The table below lists the outward shift of the neighbours and maximum shift of a host atom of 10 point defects in crystals that contain antimony, all of which were calculated with PBEsol in VASP 6.6.1.

\begin{tabular}{lrrrr}
\hline
crystal & crystal structure & defect & mean outward shift of neighbours (Å) & max. shift of a host atom (Å) \\
\hline
AlGa2Sb3 & Imm2 & Sb vacancy (next to 1 Al and 3 Ga), cell of 29 atoms & -0.33 & 0.89 \\
In3SbP2 & I-4m2 & In vacancy (next to 2 P and 2 Sb), cell of 29 atoms & -0.43 & 0.67 \\
RbMnSb & P4/nmm & Sb vacancy, −1.5\% biaxial strain in the (001) plane, cell of 23 atoms & -0.25 & 0.31 \\
Na3Sb & P6\_3/mmc & Na vacancy (11-fold site), cell of 23 atoms & -0.12 & 0.32 \\
Al6Sb3As2P & P3m1 & Sb-on-Al antisite (site 4 of 6), cell of 48 atoms & 0.22 & 0.25 \\
Al2GaSbAs2 & P3m1 & Ga-on-Al antisite (next to 1 As and 3 Sb), cell of 24 atoms & -0.01 & 0.03 \\
InAlSb2 & Cm & Al vacancy (site 1 of 3), cell of 35 atoms & -0.34 & 0.62 \\
Ga2InSb2As & Cm & Ga-on-In antisite (site 1 of 2), cell of 36 atoms & -0.13 & 0.15 \\
Ga5Sb2As3 & R3m & As vacancy (site 3 of 3), cell of 29 atoms & -0.61 & 2.24 \\
In6SbAs5 & P3m1 & Sb-on-In antisite (site 6 of 6), cell of 36 atoms & 0.12 & 0.13 \\
\hline
\end{tabular}

Crystals with a larger outward shift of the neighbours tend to have a smaller maximum shift of a host atom, although this is a general tendency and not a strict rule. Not all crystals fit this pattern, as the case of the Sb-on-Al antisite in Al6Sb3As2P and the Ga-on-Al antisite in Al2GaSbAs2 shows: the outward shift of the neighbours of the Sb-on-Al antisite in Al6Sb3As2P is larger (0.22 Å against -0.01 Å), while its maximum shift of a host atom is larger (0.25 Å against 0.03 Å). The maximum shift of a host atom ranges from 0.03 Å for the Ga-on-Al antisite in Al2GaSbAs2, which has the smallest maximum shift of a host atom, up to 2.24 Å for the As vacancy in Ga5Sb2As3, which has the largest maximum shift of a host atom.